Listed below are 12 crystals of three elements together with their effective hole mass and minimum direct gap, as calculated in Quantum ESPRESSO 7.5 at the r2SCAN level. Before these calculations, the structures were relaxed using PBE+D3(BJ), which is not the method used for the values here.

| crystal | hole mass (mₑ) | minimum direct gap (eV) |
|---|---|---|
| LiHO (P4/nmm) | 1.83 | 4.906 |
| Ag4I3Cl (P3m1) | 0.74 | 1.497 |
| WMoS4 (P-6m2) | 0.65 | 1.706 |
| ZrIN (Pmmn) | 0.41 | 1.744 |
| NbS2Cl2 (C2/m) | 2.12 | 1.620 |
| B2PN (P-6m2) | 0.13 | 0.678 |
| Hf2TiS6 (P-3m1) | 0.56 | 0.627 |
| W3MoS8 (P-6m2) | 0.65 | 1.669 |
| WMoS4 (Pm) | 0.64 | 1.757 |
| TiPBr (P3m1) | 1.11 | 1.448 |
| ZrPtS4 (P2/m) | 0.53 | 1.069 |
| Al2PN (P-6m2) | 1.20 | 0.942 |

For the minimum direct gap, the extremes are LiHO (4.906 eV) and Hf2TiS6 (0.627 eV), the former being the largest and the latter the smallest. Across the table, the minimum direct gap does not follow the effective hole mass in any clear way.